### Table of effective electron mass and band gap for crystals that contain sulfur

This table gives calculated effective electron mass and band gap for 9 crystals that contain sulfur. The method is RPBE, and the calculations were done in VASP. The structures were relaxed with a different method, PBEsol, before these calculations. No calculation lies behind the mean atomic mass. It follows directly from the formula.

| crystal | structure | electron mass (mₑ) | band gap (eV) | mean atomic mass (u) |
|---|---|---|---|---|
| Na2SO4 | Fddd | 0.535 | 5.4 | 20.29 |
| BaB2S4 | Cc | 1.225 | 2.7 | 41.03 |
| Pb5Te2Se2S | R3m | 0.136 | 0.5 | 148.12 |
| SiSnS4 | C2 | 0.783 | 1.8 | 45.84 |
| Tl3AsSe2S | Cm | 0.315 | 0.4 | 125.44 |
| Ca6SeSO4 | P-3m1 | 0.489 | 1.2 | 34.62 |
| ZrS2 | Pca2_1 | 0.821 | 0.9 | 51.78 |
| Cs2PbS3 | Cmcm | 0.904 | 0.6 | 94.87 |
| Tl3AsS3 | R3m | 0.338 | 0.9 | 112.03 |

In most pairs of crystals, the one with the higher mean atomic mass has the smaller band gap. BaB2S4 and Ca6SeSO4 go against this. Although BaB2S4 has the higher mean atomic mass of the two (41.03 u and 34.62 u), its band gap of 2.7 eV is larger than the 1.2 eV of Ca6SeSO4.